**Calculated c-axis thermal expansion coefficient at 300 K, longitudinal speed of sound and Poisson's ratio of crystals of space group P6_3/mmc**

We begin with a table of 6 crystals of space group P6_3/mmc. It shows the c-axis thermal expansion coefficient at 300 K, longitudinal speed of sound and Poisson's ratio of each crystal, calculated in UPET with PET-OMAD-S.

```
crystal  c-axis thermal expansion coefficient at 300 K (×10⁻⁶/K)  longitudinal speed of sound (km/s)  Poisson's ratio
BaAgSb                                                      41.6                                3.38           0.2334
Li3Sb                                                      128.0                                4.39           0.1822
NaNbSe2                                                     24.6                                4.52           0.2493
ZrBeSi                                                      -2.9                                7.60           0.1571
MoB2                                                         4.5                                8.78           0.2042
C                                                            1.2                               17.51           0.0857
```

- The c-axis thermal expansion coefficient at 300 K ranges from -2.9 ×10⁻⁶/K for ZrBeSi to 128.0 ×10⁻⁶/K for Li3Sb.
- There is a general tendency for the c-axis thermal expansion coefficient at 300 K to be smaller where the longitudinal speed of sound is higher.
- The tendency does not hold for every pair. Compare Li3Sb and BaAgSb: Li3Sb has the higher longitudinal speed of sound (4.39 km/s against 3.38 km/s), while its c-axis thermal expansion coefficient at 300 K is larger (128.0 ×10⁻⁶/K against 41.6 ×10⁻⁶/K).